The 9 crystals of three elements in the table come with their Fermi velocity and density of states near the Fermi level. These are LDA results from FLEUR. The crystal structures were relaxed beforehand with PBEsol.

| crystal | structure | mean Fermi velocity (×10⁵ m/s) | DOS within 0.2 eV of the Fermi level (states/eV per atom) |
|---|---|---|---|
| Ti2AlCu | P4/mmm | 2.78 | 0.852 |
| TiNbRu2 | P4/mmm | 3.51 | 0.762 |
| TiCoCu2 | Pmmm | 3.06 | 0.667 |
| LiSc2Co | Heusler | 3.84 | 0.651 |
| MnCoS | half-Heusler | 2.48 | 0.617 |
| Hg2TeSe | R-3m | 6.70 | 0.574 |
| MnRh2Sn | Heusler | 3.77 | 0.558 |
| Zn2PI | R-3m | 5.64 | 0.264 |
| Hf2CN | P4/mmm | 8.87 | 0.221 |

A higher density of states near the Fermi level mostly goes with a lower Fermi velocity here. The tendency does not hold for TiNbRu2 compared with MnCoS. TiNbRu2 has the higher density of states near the Fermi level, 0.762 states/eV per atom against 0.617 states/eV per atom. Its Fermi velocity of 3.51 ×10⁵ m/s is still higher than the 2.48 ×10⁵ m/s of MnCoS. The density of states near the Fermi level ranges from 0.221 states/eV per atom for Hf2CN to 0.852 states/eV per atom for Ti2AlCu. Among the entries, 3 contain titanium. Their density of states near the Fermi level averages 0.760 states/eV per atom, while the other crystals average 0.481 states/eV per atom.